The formation energy and mean nearest-neighbour distance of crystals of space group R-3m

The table covers 10 crystals of space group R-3m. Its columns give the formation energy and mean nearest-neighbour distance, as calculated with SevenNet-l3i5 in SevenNet. The mean atomic mass depends only on the formula. The calculations do not affect it.

| crystal | mean atomic mass (u) | formation energy (eV/atom) | mean nearest-neighbour distance (Å) |
|---|---|---|---|
| GaCuF4 | 34.88 | −1.89 | 2.07 |
| NbCrN2 | 43.23 | −0.52 | 2.09 |
| Hf3N2 | 112.70 | −1.51 | 2.27 |
| FePdSi4 | 45.77 | −0.41 | 2.32 |
| Nb5Al2C3 | 55.45 | −0.56 | 2.34 |
| NiIrSi4 | 60.54 | −0.43 | 2.38 |
| CoNi | 58.81 | −0.03 | 2.47 |
| Ni2Cu3 | 61.60 | 0.00 | 2.49 |
| Zr2TiZn | 73.92 | −0.08 | 2.95 |
| SnPbSe2 | 120.96 | −0.50 | 3.06 |

Most crystals with a larger mean nearest-neighbour distance also show a higher formation energy. SnPbSe2 and CoNi are an exception. SnPbSe2 has the larger mean nearest-neighbour distance (3.06 Å against 2.47 Å). Yet its formation energy is lower, at −0.50 eV/atom against −0.03 eV/atom.